# Calculated defect formation energy and maximum gap near the Fermi level of oxygen vacancies in crystals that contain oxygen

This table contains 10 oxygen vacancies in crystals that contain oxygen and their defect formation energy and maximum gap near the Fermi level, each calculated with PBEsol in VASP.

```
crystal    crystal structure                                               defect  defect formation energy (eV)  max. gap near the Fermi level (eV)
Rb3As5O9                P31m            O vacancy (2-fold site), cell of 33 atoms                           3.5                               1.446
La5YO9                    R3            O vacancy (site 5 of 5), cell of 29 atoms                           6.6                               3.136
HfTi3O8                 C222            O vacancy (site 2 of 3), cell of 35 atoms                           5.1                               2.523
SiGeSn2O8               P2/m  O vacancy (next to 1 Ge and 2 Sn), cell of 47 atoms                           3.6                               1.593
MgZn7O8                 P3m1            O vacancy (site 7 of 8), cell of 47 atoms                           3.8                               1.078
LiNbO3                   R-3                          O vacancy, cell of 39 atoms                           5.7                               2.806
CdH2O2                     –                   O vacancy, sheet, cell of 34 atoms                           3.2                               2.444
Na2Zn2O3              P2_1/c            O vacancy (3-fold site), cell of 27 atoms                           3.7                               1.614
Mg4HfTiO8             P222_1            O vacancy (site 2 of 4), cell of 27 atoms                           6.5                               2.490
MgH4C4O4                  C2            O vacancy (site 1 of 2), cell of 25 atoms                           5.0                               2.378
```

The maximum gap near the Fermi level is mostly larger where the defect formation energy is higher, though not in every case. The tendency does not hold for the O vacancy in MgZn7O8 and the O vacancy in CdH2O2. The defect formation energy of the O vacancy in MgZn7O8 is higher, 3.8 eV against 3.2 eV, but its maximum gap near the Fermi level, 1.078 eV, is smaller than that of the O vacancy in CdH2O2, 2.444 eV. The largest maximum gap near the Fermi level in the table belongs to the O vacancy in La5YO9, at 3.136 eV. The smallest maximum gap near the Fermi level belongs to the O vacancy in MgZn7O8, at 1.078 eV. Only neutral defects are treated, and atoms removed or added are taken from or given to the pure elements.